# Table of density of states near the Fermi level and Fermi velocity for crystals of space group Cmmm

Below you will find 12 crystals of space group Cmmm, each with its density of states near the Fermi level and Fermi velocity as calculated in FLEUR MaX-R8.1 with WC. The crystal structures themselves had been relaxed beforehand with a different method, PBEsol.

| crystal | DOS within 0.2 eV of the Fermi level (states/eV per atom) | mean Fermi velocity (×10⁵ m/s) |
|---|---|---|
| NbW | 0.6 | 7.74 |
| AlW | 0.5 | 7.25 |
| TaMo3 | 0.5 | 7.10 |
| Nb2WMo | 0.6 | 7.00 |
| TaMo | 0.7 | 6.98 |
| TaW | 0.7 | 6.67 |
| AgMo | 0.7 | 5.62 |
| NbAg | 0.9 | 5.33 |
| TiMo | 1.1 | 4.65 |
| TiNbGe2 | 0.6 | 4.05 |
| CoCu3 | 0.7 | 3.42 |
| Fe3Ni | 1.1 | 2.82 |

Of the crystals in the table, NbW has the highest Fermi velocity (7.74 ×10⁵ m/s) and Fe3Ni the lowest Fermi velocity (2.82 ×10⁵ m/s). There is a tendency for a higher Fermi velocity to go with a lower density of states near the Fermi level. It is a tendency, not a strict rule. The tendency does not hold for TaMo and TiNbGe2. Although TaMo has a higher Fermi velocity (6.98 ×10⁵ m/s against 4.05 ×10⁵ m/s), its density of states near the Fermi level (0.7 states/eV per atom) is higher than that of TiNbGe2 (0.6 states/eV per atom). Likewise, NbAg has a higher Fermi velocity than CoCu3 (5.33 ×10⁵ m/s and 3.42 ×10⁵ m/s), but the density of states near the Fermi level of NbAg is higher than that of CoCu3, with 0.9 states/eV per atom against 0.7 states/eV per atom. Among the 4 crystals that contain tungsten, the Fermi velocity averages 7.17 ×10⁵ m/s, while the other crystals average 5.00 ×10⁵ m/s.